# Transverse speed of sound, elastic constant C33, shear modulus and maximum zone-centre phonon frequency without LO shift of crystals that contain arsenic

The table below gives the transverse speed of sound, elastic constant C33, shear modulus and maximum zone-centre phonon frequency without LO shift of 11 crystals that contain arsenic, calculated with PBEsol in GPAW 26.7.0.

```
crystal     structure  transverse speed of sound (km/s)  C33 (GPa)  shear modulus (GPa)  max. phonon at Γ, no LO shift (cm⁻¹)
K2Be2SbAs       P-6m2                             2.888         53                 27.4                                583.87
AlAs         wurtzite                             3.205        147                 37.9                                357.51
Li6BiAs        P4/mmm                             2.596         51                 27.8                                410.21
CaAlAsO        P6_3mc                             3.452        108                 42.4                                771.42
KMgAs          P4/nmm                             2.582         44                 19.4                                295.86
TaAs          WC type                             3.030        378                114.2                                251.26
GaInAs2         P-4m2                             2.418         92                 31.8                                243.59
Al2BAsP2        I-4m2                             4.138        184                 53.1                                628.67
Ga2CdGeAs4      I-42m                             2.534         94                 34.7                                268.24
CdSnAs2         I-42d                             2.064         75                 24.2                                224.00
ZnSnAs2         I-42d                             2.417         92                 32.4                                240.18
```

Taken as a whole, the table suggests that a higher maximum zone-centre phonon frequency without LO shift usually accompanies a higher transverse speed of sound. One departure from the trend involves AlAs and K2Be2SbAs. The transverse speed of sound is 3.205 km/s for AlAs and 2.888 km/s for K2Be2SbAs, whereas the maximum zone-centre phonon frequency without LO shift is 357.51 cm⁻¹ and 583.87 cm⁻¹ respectively, so the maximum zone-centre phonon frequency without LO shift of AlAs is lower despite its higher transverse speed of sound. If the table is divided according to whether the crystals contain aluminium, the 3 that do have a mean maximum zone-centre phonon frequency without LO shift of 585.87 cm⁻¹ and the rest 314.65 cm⁻¹. It should be borne in mind that some of these crystals exist only on paper, as calculations such as these cannot establish whether each can be made.